## Table of calculated ionisation energy and electron affinity for films with (11-20) faces that contain oxygen

This section reports calculated ionisation energy and electron affinity for 9 films with (11-20) faces that contain oxygen. All values were obtained with AM05 as implemented in SIESTA. The atomic positions and cell parameters were fixed at the result of a preceding relaxation with PBEsol.

| crystal | crystal structure | film | ionisation energy (eV) | electron affinity (eV) |
|---|---|---|---|---|
| NaMoSO(11-20) | R3m | 6.1 Å | 2.8 | 2.772 |
| LuYO3(11-20) | P6_3/mmc | 7.3 Å | 4.2 | 1.270 |
| NbCuO3(11-20) | R-3c | 5.1 Å | 5.6 | 3.932 |
| InGaZnO4(11-20) | R3m | 8.3 Å | 6.0 | 4.449 |
| Al2O3(11-20) | R3m | 7.5 Å | 6.7 | 3.492 |
| CdSnO3(11-20) | R-3 | 8.2 Å | 6.8 | 5.521 |
| InAgGe2O6(11-20) | R-3 | 10.4 Å | 6.8 | 5.512 |
| Li2TaNbO6(11-20) | R-3 | 10.3 Å | 6.9 | 3.827 |
| CdAs2O6(11-20) | P-31m | 7.3 Å | 7.4 | 5.912 |

At the two ends of the range in electron affinity are LuYO3(11-20), with 1.270 eV, and CdAs2O6(11-20), with 5.912 eV. In general, the electron affinity is larger where the ionisation energy is higher, with some exceptions. One departure from the trend concerns Al2O3(11-20) and NbCuO3(11-20). With an ionisation energy of 6.7 eV, Al2O3(11-20) lies above NbCuO3(11-20) at 5.6 eV, but its electron affinity, 3.492 eV, is smaller than that of NbCuO3(11-20), 3.932 eV. Al2O3(11-20) and InAgGe2O6(11-20) differ little in ionisation energy, with 6.7 eV and 6.8 eV respectively, but considerably in electron affinity, with 3.492 eV and 5.512 eV.